## Calculated formation energy, minimum direct gap and effective electron mass of crystals that contain tin

The following table summarises calculated formation energy, minimum direct gap and effective electron mass for 10 crystals that contain tin, obtained with PBE in VASP.

```
crystal             formation energy (eV/atom)  minimum direct gap (eV)  electron mass (mₑ)
Al4CdSnO8 (F-43m)                      -2.3314                     1.66                 1.0
SnSiO4 (Ima2)                          -1.9870                     2.36                 0.7
Si2SnCO8 (C2)                          -1.9011                     2.93                 0.7
Mg2TiSnO6 (P4mm)                       -2.2506                     2.63                 0.6
AgSn2SbO6 (R3)                         -1.2281                     1.71                 0.4
Mg2GeSnO6 (Cc)                         -2.0029                     2.13                 0.4
SnS2O6 (Pa-3)                          -1.2514                     1.96                 0.3
ZrSn2Pb3O9 (P-3m1)                     -1.7424                     2.69                 0.3
HfGe2SnO8 (I-4)                        -2.0600                     2.10                 0.3
SrCaSn2O6 (Fm-3m)                      -2.1216                     1.15                 0.2
```

Within this set, the formation energy of a crystal gives little indication of its effective electron mass. At -1.2281 eV/atom, the formation energy of AgSn2SbO6 is highest among these crystals, and at -2.3314 eV/atom, that of Al4CdSnO8 is lowest.